**Beryllium-doped crystals: maximum gap near the Fermi level and change in volume per atom**

The table covers 13 beryllium-doped crystals. Its columns give the maximum gap near the Fermi level and change in volume per atom, as calculated with PBEsol in VASP.

```
crystal    crystal structure                      defect  max. gap near the Fermi level (eV)  change in volume (%)
MgO                rock salt  Be-doped, cell of 54 atoms                               4.537                 −0.61
AlBN2                   P3m1  Be-doped, cell of 36 atoms                               4.103                  1.30
MgO2                    Pa-3  Be-doped, cell of 48 atoms                               3.837                 −2.15
LiTaO3                   R3c  Be-doped, cell of 40 atoms                               3.499                 −1.11
ZnTe             zinc blende  Be-doped, cell of 32 atoms                               1.357                 −1.46
AlAs             zinc blende  Be-doped, cell of 32 atoms                               1.295                 −1.75
Al5As4P                I-4m2  Be-doped, cell of 50 atoms                               1.247                 −1.09
AlGa2As2P                 Pm  Be-doped, cell of 24 atoms                               1.096                 −2.53
ZnO                 wurtzite  Be-doped, cell of 36 atoms                               0.848                 −2.82
B3AsP2                  Pmm2  Be-doped, cell of 24 atoms                               0.760                  1.87
MgGeAs2                I-42d  Be-doped, cell of 40 atoms                               0.701                 −2.08
SnS2                I4_1/amd  Be-doped, cell of 24 atoms                               0.632                 −0.59
Cu2ZnSnS4                I-4  Be-doped, cell of 32 atoms                               0.262                 −1.93
```

The smallest change in volume per atom is found for Be-doped ZnO, with −2.82 %. The largest is found for Be-doped B3AsP2, with 1.87 %. These crystals show no clear trend in the change in volume per atom with the maximum gap near the Fermi level.